**Calculated volume per atom and effective hole mass of crystals that contain hydrogen**

Calculations with rVV10 in VASP 6.6.1 yield the volume per atom and effective hole mass of 11 crystals that contain hydrogen, which the table collects.

```
crystal	volume per atom (Å³)	hole mass (mₑ)
H2SeC4N (P2_1/c)	12.18	2.765
PTeH2C8F3 (P-1)	13.20	1.372
H4CN2O (P-42_1m)	8.72	4.742
PH2SeC8F3 (P-1)	12.52	2.302
H3C3S (P2_1/c)	9.93	0.879
H11C19 (P2_1/c)	10.13	2.714
H4C9N2O (C2/m)	9.46	1.842
H4CSN2 (P-42_1m)	12.15	2.165
H4SeCN2 (Pmc2_1)	11.65	1.053
H9C12S2NO (P2_1/c)	10.53	1.808
H4C8N (P-1)	9.97	2.951
```

- With 13.20 Å³, PTeH2C8F3 has the largest volume per atom of all, while the volume per atom of H4CN2O, 8.72 Å³, is the smallest in the table.
- Knowing the volume per atom of a crystal here says little about its effective hole mass.
- Similar volumes per atom, 9.93 Å³ and 9.97 Å³, go with clearly different effective hole masses in H3C3S and H4C8N: 0.879 mₑ and 2.951 mₑ.
- Among the crystals, 3 contain oxygen. Their volumes per atom average 9.57 Å³, those of the others 11.47 Å³.